This table gives density of states near the Fermi level and work function for 8 films with (10-10) faces. The values are not measured. They were calculated with r2SCAN, using the unnamed plane-wave code. Before these calculations, the structures had been relaxed with PBEsol, which is a different method.

```
crystal          crystal structure    film  DOS within 0.2 eV of the Fermi level (states/eV per atom)  work function (eV)
Pd2Ge(10-10)                 P-62m  17.4 Å                                                       0.25                 4.7
Zr2CN(10-10)                  R-3m   3.8 Å                                                       0.36                 2.4
Li6ZnAg(10-10)                R-3m   6.5 Å                                                       0.37                 2.8
PtTe(10-10)              NiAs type  14.6 Å                                                       0.51                 4.8
CuAu2Sn3(10-10)              P-3m1   7.4 Å                                                       0.53                 4.3
CuAu5Sn6(10-10)              P-3m1   7.5 Å                                                       0.54                 4.3
Nb2N(10-10)                  P-31m  13.7 Å                                                       0.58                 3.9
TiGaNi(10-10)                P-62m  17.4 Å                                                       0.67                 4.3
```

The highest density of states near the Fermi level in the table belongs to TiGaNi(10-10) (0.67 states/eV per atom), and the lowest to Pd2Ge(10-10) (0.25 states/eV per atom). Knowing the work function of a crystal in this table does not tell us much about its density of states near the Fermi level.